### The band gap, density and volume per atom of crystals of space group Imm2

For 8 crystals of space group Imm2, the band gap, density and volume per atom were calculated with PBEsol, using Quantum ESPRESSO 7.5. The table collects the results.

```
crystal    band gap (eV)  density (g/cm³)  volume per atom (Å³)
In7P6N               0.0              5.0                 23.66
Ti3TaAl8             0.0              4.8                 15.58
Ge2N2O               2.7              4.5                 13.85
Mg4Cd3O7             1.2              4.8                 13.58
ZrTiPb2O6            2.3              8.1                 13.32
NbCrWN3              0.0             10.6                  9.72
MgZrAl2O6            3.6              4.6                  9.54
ScAl2GaO6            2.7              4.7                  9.35
```

Crystals with a larger band gap mostly have a lower density. The tendency does not hold for ZrTiPb2O6 and Ti3TaAl8. The band gap of ZrTiPb2O6 is larger (2.3 eV against 0.0 eV), but its density is higher (8.1 g/cm³ against 4.8 g/cm³). A mean band gap of 2.5 eV holds for the 5 crystals that contain oxygen, against 0.0 eV for the rest.